I used GPAW with PBEsol to calculate the electron affinity, band gap and surface energy of 8 films with (010) faces that contain oxygen. The table collects the results.

```
crystal         crystal structure    film  electron affinity (eV)  band gap (eV)  surface energy (J/m²)
TiO2(010)                    Pnma   7.5 Å                   4.397          3.352                   0.44
ZrTiO4(010)                P2_1/m   3.6 Å                   4.169          3.599                   0.57
SrSO3(010)                 P2_1/m  15.7 Å                   1.944          3.909                   0.58
TlSn2SbO6(010)               Amm2   8.6 Å                   3.679          1.596                   0.65
Hf3SiO8(010)                 Cmmm   9.9 Å                   5.005          2.123                   1.14
SrCa3O4(010)                 C2/m   3.4 Å                   1.363          2.306                   1.14
TiSiO4(010)                  Cmmm   9.5 Å                   6.801          0.580                   1.27
MgZnO2(010)                  C2/m   7.5 Å                   3.987          0.842                   1.95
```

Crystals with a higher surface energy mostly have a smaller band gap. The tendency does not hold for SrSO3(010) and TiO2(010). The surface energy of SrSO3(010) is higher (0.58 J/m² against 0.44 J/m²), but its band gap (3.909 eV) is larger than that of TiO2(010) (3.352 eV). The band gap of SrSO3(010), 3.909 eV, is the largest in the table, and that of TiSiO4(010), 0.580 eV, is the smallest.